Elemental crystals: mean nearest-neighbour distance, maximum zone-centre phonon frequency without LO shift and Fermi velocity

This table reports calculated mean nearest-neighbour distance, maximum zone-centre phonon frequency without LO shift and Fermi velocity for 6 elemental crystals. The calculations were made with PBE in VASP.

| crystal | mean nearest-neighbour distance (Å) | max. phonon at Γ, no LO shift (cm⁻¹) | mean Fermi velocity (×10⁵ m/s) |
|---|---|---|---|
| Co (P6_3/mmc) | 2.479 | 235 | 3.20 |
| Ru (P6_3/mmc) | 2.681 | 222 | 5.02 |
| Al (P6_3/mmc) | 2.850 | 314 | 13.03 |
| Sn (hcp) | 3.359 | 86 | 12.26 |
| Re (P6_3/mmc) | 2.752 | 171 | 5.25 |
| Pb (diamond) | 3.048 | 105 | 7.66 |

- As a tendency, the Fermi velocity and the mean nearest-neighbour distance rise together: the crystals whose Fermi velocity is higher are mostly those whose mean nearest-neighbour distance is larger.
- The tendency does not hold for Al and Sn. The Fermi velocity is 13.03 ×10⁵ m/s for Al and 12.26 ×10⁵ m/s for Sn, so it is higher for Al, whereas the mean nearest-neighbour distance of Al (2.850 Å) is smaller than that of Sn (3.359 Å).
- Of the crystals in the table, Sn has the largest mean nearest-neighbour distance (3.359 Å) and Co the smallest (2.479 Å).